**Results for point defects in crystals that contain mercury: change in volume per atom and distance to the site's neighbours**

In VASP, we ran HSE06 calculations on 11 point defects in crystals that contain mercury. The table holds the resulting change in volume per atom and distance to the site's neighbours.

| crystal | crystal structure | defect | change in volume (%) | mean distance to neighbours (Å) |
|---|---|---|---|---|
| HgP2 | P6_3/mmc | 12.5% Ag | 3.835 | 3.4184 |
| Cu2HgSnTe4 | I-42m | 10% Pb | 4.486 | 3.0855 |
| HgS | zinc blende | 3.7% Pb | 1.551 | 2.7927 |
| CuAgHgSnTe4 | I-4 | Mg-doped, cell of 40 atoms | 2.401 | 2.7805 |
| Cu2HgSiTe4 | I-42m | Au-doped, cell of 40 atoms | -0.887 | 2.7335 |
| CuAgHgGeTe4 | I-4 | Ga-doped, cell of 40 atoms | 0.402 | 2.6999 |
| Ag2HgSiTe2Se2 | C2 | Li-doped, cell of 32 atoms | -1.165 | 2.6885 |
| MgHgTe2 | I-42d | As-doped, cell of 40 atoms | -1.127 | 2.5731 |
| ZnHgSeS | Cm | 25% Au, −3% biaxial strain in the (10-10) plane | 1.414 | 2.5261 |
| InHgPSe | R3m | 25% Ga | -2.892 | 2.4472 |
| CuAgHgSnS4 | I-4 | Zn-doped, cell of 64 atoms | 0.622 | 2.3662 |

On the whole, the distance to the site's neighbours rises with the change in volume per atom: where the change in volume per atom is larger, the distance to the site's neighbours is mostly larger too. One exception is Zn-doped CuAgHgSnS4, whose change in volume per atom of 0.622 % is larger than the -1.165 % of Li-doped Ag2HgSiTe2Se2, whilst its distance to the site's neighbours, 2.3662 Å, is smaller than 2.6885 Å. On average, the change in volume per atom is 2.503 % for the 3 crystals that contain tin. For the remaining crystals it is 0.141 %. With 4.486 %, the change in volume per atom of Cu2HgSnTe4 with 10% Pb is the largest in this table. The change in volume per atom of InHgPSe with 25% Ga, -2.892 %, is the smallest.